Elastic constant C44, density, transverse speed of sound and shear modulus of crystals that contain molybdenum

Below are 9 crystals that contain molybdenum. Their elastic constant C44, density, transverse speed of sound and shear modulus come from calculations with LDA in the unnamed plane-wave code.

\begin{tabular}{lrrrr}
\hline
crystal & C44 (GPa) & density (g/cm³) & transverse speed of sound (km/s) & shear modulus (GPa) \\
\hline
InMo3S3 (P6\_3/m) & 29.4 & 6.412 & 2.074 & 28 \\
CaMoO4 (I4\_1/a) & 36.0 & 4.555 & 2.896 & 38 \\
MoPb2 (P6\_222) & 49.1 & 13.439 & 1.901 & 49 \\
MnMo (CsCl type) & 89.2 & 9.939 & 2.629 & 69 \\
MoSn2 (P6\_222) & 78.0 & 9.863 & 2.909 & 83 \\
MoO3 (ReO3 type) & 63.4 & 4.481 & 5.186 & 121 \\
AlOs2Mo (Heusler) & 146.9 & 15.025 & 2.875 & 124 \\
ReMoO6 (P4/mmm) & 67.9 & 5.989 & 4.656 & 130 \\
MoSi2 (P6\_222) & 152.4 & 6.470 & 5.014 & 163 \\
\hline
\end{tabular}

The transverse speed of sound is highest for MoO3, at 5.186 km/s. It is lowest for MoPb2, at 1.901 km/s. There is a trend in the table. Crystals with a higher shear modulus tend to have a higher transverse speed of sound. Compare MnMo with CaMoO4. The shear modulus is higher for MnMo (69 GPa) than for CaMoO4 (38 GPa). But the transverse speed of sound of MnMo (2.629 km/s) is lower than that of CaMoO4 (2.896 km/s). We split the table into two groups. The 3 crystals that contain oxygen have a mean transverse speed of sound of 4.246 km/s. The others average 2.900 km/s.